For 19 crystals of space group I4/mmm, the mean nearest-neighbour distance and density were obtained from PET-OMAD-S calculations carried out with UPET, and the results are collected in the following table. The mean atomic mass given in the table is derived from the composition rather than from the calculations.

```
crystal      mean atomic mass (u)  mean nearest-neighbour distance (Å)  density (g/cm³)
MgN2                         17.4                               1.5625             3.01
SrCa2F6                      31.3                               2.3787             3.68
Mg3Cd2O5                     37.8                               2.1615             5.63
ZrTi2N3                      38.2                               2.0875             6.18
Y2Sc3N5                      38.3                               2.2556             5.08
Co2NiSi6                     38.3                               2.2926             5.06
Zr2BC2                       43.5                               1.8078             6.19
K3BrCl2                      44.7                               3.1277             2.31
Ga3InN4                      47.5                               2.1094             7.65
ZrFe2Si2                     51.8                               2.3606             6.41
KAgO                         54.3                               2.2455             4.18
CaRh2P2                      61.6                               2.4482             6.70
Ti2Mo                        63.9                               2.6656             6.68
HfNi2Si2                     70.4                               2.3684             8.82
BaSr3Ag8As8                  93.1                               2.7860             7.08
LaScSb                      101.9                               3.1006             6.09
BaCdSb2                     123.3                               3.1384             6.67
TaPd3                       125.1                               2.7399            13.92
Pt3Sb                       176.8                               2.7751            17.79
```

At the upper end of the range of mean nearest-neighbour distances stands BaCdSb2 with 3.1384 Å, and at the lower end MgN2 with 1.5625 Å. As a rule, those crystals whose mean atomic mass is higher also have a mean nearest-neighbour distance that is larger. Not every crystal fits. Ga3InN4 has a higher mean atomic mass than SrCa2F6 (47.5 u against 31.3 u), but a smaller mean nearest-neighbour distance (2.1094 Å against 2.3787 Å). Similarly, whereas HfNi2Si2 has a higher mean atomic mass than K3BrCl2 (70.4 u and 44.7 u respectively), the mean nearest-neighbour distance of HfNi2Si2 is smaller than that of K3BrCl2, with values of 2.3684 Å and 3.1277 Å.